Table of band gap, density and volume per atom, crystals that contain nitrogen

The table gives band gap, density and volume per atom of 18 crystals that contain nitrogen. These are calculated values, obtained with MS2 in GPAW.

```json
[
  {"crystal": "AlGaB2N4 (Amm2)", "band gap (eV)": 3.291, "density (g/cm³)": 4.4, "volume per atom (Å³)": 8.32},
  {"crystal": "ScIn3N4 (P-43m)", "band gap (eV)": 1.095, "density (g/cm³)": 6.1, "volume per atom (Å³)": 15.25},
  {"crystal": "YN (rock salt)", "band gap (eV)": 0.406, "density (g/cm³)": 5.9, "volume per atom (Å³)": 14.52},
  {"crystal": "GaAlN2 (P4/mmm)", "band gap (eV)": 1.329, "density (g/cm³)": 5.8, "volume per atom (Å³)": 8.96},
  {"crystal": "InN (wurtzite)", "band gap (eV)": 0.000, "density (g/cm³)": 6.9, "volume per atom (Å³)": 15.51},
  {"crystal": "BN (NiAs type)", "band gap (eV)": 1.928, "density (g/cm³)": 3.9, "volume per atom (Å³)": 5.32},
  {"crystal": "MoN (WC type)", "band gap (eV)": 0.000, "density (g/cm³)": 9.1, "volume per atom (Å³)": 10.00},
  {"crystal": "BN (wurtzite)", "band gap (eV)": 5.697, "density (g/cm³)": 3.5, "volume per atom (Å³)": 5.85},
  {"crystal": "ScN (P6_3/mmc)", "band gap (eV)": 0.788, "density (g/cm³)": 3.7, "volume per atom (Å³)": 13.40},
  {"crystal": "LaN (rock salt)", "band gap (eV)": 0.000, "density (g/cm³)": 6.9, "volume per atom (Å³)": 18.38},
  {"crystal": "GaBN2 (P3m1)", "band gap (eV)": 3.130, "density (g/cm³)": 5.1, "volume per atom (Å³)": 8.80},
  {"crystal": "InN (zinc blende)", "band gap (eV)": 0.000, "density (g/cm³)": 6.9, "volume per atom (Å³)": 15.55},
  {"crystal": "GaN (zinc blende)", "band gap (eV)": 1.597, "density (g/cm³)": 5.9, "volume per atom (Å³)": 11.85},
  {"crystal": "Ga3In3As5N (Pm)", "band gap (eV)": 0.000, "density (g/cm³)": 5.6, "volume per atom (Å³)": 23.12},
  {"crystal": "GaN (rock salt)", "band gap (eV)": 0.749, "density (g/cm³)": 7.3, "volume per atom (Å³)": 9.52},
  {"crystal": "BC2N (P222_1)", "band gap (eV)": 2.714, "density (g/cm³)": 3.5, "volume per atom (Å³)": 5.81},
  {"crystal": "Ga3AlN4 (Pm-3m)", "band gap (eV)": 1.048, "density (g/cm³)": 6.6, "volume per atom (Å³)": 9.25},
  {"crystal": "Ge3N4 (Fd-3m)", "band gap (eV)": 2.402, "density (g/cm³)": 6.5, "volume per atom (Å³)": 9.98}
]
```

The trend is negative. Crystals whose density is higher usually show a smaller band gap. Ga3AlN4 and Ga3In3As5N go against this. Ga3AlN4 has the higher density (6.6 g/cm³ against 5.6 g/cm³), yet its band gap is larger: 1.048 eV against 0.000 eV. The 5 crystals that contain boron have a mean density of 4.1 g/cm³. The others average 6.4 g/cm³.